The table below lists the change in volume per atom, distance to the site's neighbours and density of states near the Fermi level of 14 point defects in crystals that contain carbon, all calculated with PBE in Quantum ESPRESSO.

| crystal | crystal structure | defect | change in volume (%) | mean distance to neighbours (Å) | DOS within 0.4 eV of the Fermi level (states/eV per atom) |
|---|---|---|---|---|---|
| Zr4C3N | R-3m | 16.7% B | 1.3 | 2.41 | 0.21 |
| TaNbCN | Pmm2 | Pb-doped, cell of 32 atoms | 2.9 | 2.53 | 0.41 |
| HfC | I4/mmm | 25% Sc, +0.5% biaxial strain in the (001) plane | 0.1 | 2.33 | 0.27 |
| Si2GeC | P3m1 | 25% Ga | 2.0 | 2.10 | 0.14 |
| Si6GeC | P3m1 | P-doped, cell of 32 atoms | -0.8 | 2.31 | 0.13 |
| TiWCN | P3m1 | 25% Ta | 1.1 | 2.20 | 0.36 |
| La6In2CO | P4/mmm | 16.7% Ba | 3.7 | 2.69 | 0.69 |
| Zr4CN3 | R-3m | 8.33% S | 2.9 | 2.51 | 0.29 |
| NbMoCN | R3m | 25% O | 1.5 | 2.37 | 0.40 |
| Zr2HfCN2 | Imm2 | 10% Cl | 3.3 | 2.55 | 0.29 |
| Cr4AlGaC2 | P-6m2 | 25% P | 4.7 | 2.34 | 0.85 |
| WC | WC type | O-doped, +0.5% biaxial strain in the (0001) plane, cell of 36 atoms | 0.0 | 2.25 | 0.11 |
| Ti2CN | I4_1/amd | 12.5% B | 0.6 | 2.17 | 0.30 |
| Ca3Hf3Al2C2 | P-4m2 | 8.33% W | -1.3 | 2.15 | 0.44 |

La6In2CO with 16.7% Ba came out with the largest distance to the site's neighbours (2.69 Å), while Si2GeC with 25% Ga had the smallest distance to the site's neighbours (2.10 Å). A larger change in volume per atom tended to go with a larger distance to the site's neighbours in this table.

Si2GeC with 25% Ga and HfC with 25% Sc were one exception. Although Si2GeC with 25% Ga had the larger change in volume per atom (2.0 %, against 0.1 % for HfC with 25% Sc), its distance to the site's neighbours of 2.10 Å was smaller than the 2.33 Å of HfC with 25% Sc. The 3 crystals that contain zirconium had a mean distance to the site's neighbours of 2.49 Å. The others had a mean of 2.31 Å.